## Crystals that contain sulfur: density of states near the Fermi level and volume per atom

The following table covers 15 crystals that contain sulfur and gives their density of states near the Fermi level and volume per atom as calculated with PBE in GPAW 26.7.0. The mean atomic mass column reflects the formula of each crystal, not a computed value.

```
crystal            DOS within 0.2 eV of the Fermi level (states/eV per atom)  mean atomic mass (u)  volume per atom (Å³)
CdSnSeS (Pmm2)                                                          0.16                  85.5                  31.9
In6GeS (P-6m2)                                                          0.42                  99.2                  31.4
MgSnTeS (P4/mmm)                                                        0.09                  75.7                  26.0
BaZrS2 (R-3m)                                                           0.51                  73.2                  23.5
Ga2TeS (R-3m)                                                           0.46                  74.8                  22.0
Nb2BiSbS4 (P-3m1)                                                       0.24                  80.6                  21.6
TaInS2 (P6_3/mmc)                                                       0.38                  90.0                  21.5
Sb2CS (R3m)                                                             0.31                  71.9                  21.0
Sr2TiOsS6 (I4/m)                                                        0.65                  60.6                  20.8
ZnCuSeS (P3m1)                                                          0.49                  60.0                  20.6
VTl2CS (P-6m2)                                                          0.54                 100.8                  20.5
Ga3SbS4 (I4/mmm)                                                        0.48                  57.4                  20.3
Mo2SbS2 (P2_1/m)                                                        0.35                  75.6                  19.3
Zr2P2S (P-3m1)                                                          0.30                  55.3                  18.9
InCuSO (Pmm2)                                                           0.19                  56.6                  17.8
```

The density of states near the Fermi level gives no useful indication of the volume per atom here. At 0.65 states/eV per atom, the density of states near the Fermi level of Sr2TiOsS6 is the highest in the set. MgSnTeS has the lowest, 0.09 states/eV per atom.